Calculated surface energy and minimum direct gap of films with (11-20) faces

The table below lists the surface energy and minimum direct gap of 12 films with (11-20) faces, all calculated with PBE in Quantum ESPRESSO 7.5.

| crystal | crystal structure | film | surface energy (J/m²) | minimum direct gap (eV) |
|---|---|---|---|---|
| GeTe(11-20) | R3m | 8.4 Å | 0.208 | 0.80 |
| Pb2SeS(11-20) | R-3m | 8.6 Å | 0.244 | 1.36 |
| Hg2PBr(11-20) | R3m | 8.7 Å | 0.013 | 1.39 |
| Ca2PI(11-20) | R-3m | 17.2 Å | 0.685 | 1.49 |
| Mg2Zn2HgTe5(11-20) | R3m | 9.0 Å | 0.211 | 1.55 |
| HfAl2PbO6(11-20) | P-3m1 | 7.0 Å | 0.406 | 1.79 |
| ScInCdO4(11-20) | R3m | 3.5 Å | 0.752 | 1.85 |
| SrSb2O6(11-20) | P-31m | 10.7 Å | 1.094 | 2.03 |
| CdZnS2(11-20) | P3m1 | 8.0 Å | 0.277 | 2.09 |
| Al2Ga3P5(11-20) | R3m | 3.9 Å | 0.626 | 2.14 |
| MgZnSe2(11-20) | R3m | 6.2 Å | 0.391 | 2.24 |
| Zn5TeSe2S2(11-20) | R3m | 4.0 Å | 0.186 | 2.66 |

For this set of crystals, the surface energy neither rises nor falls in any recognisable way with the minimum direct gap.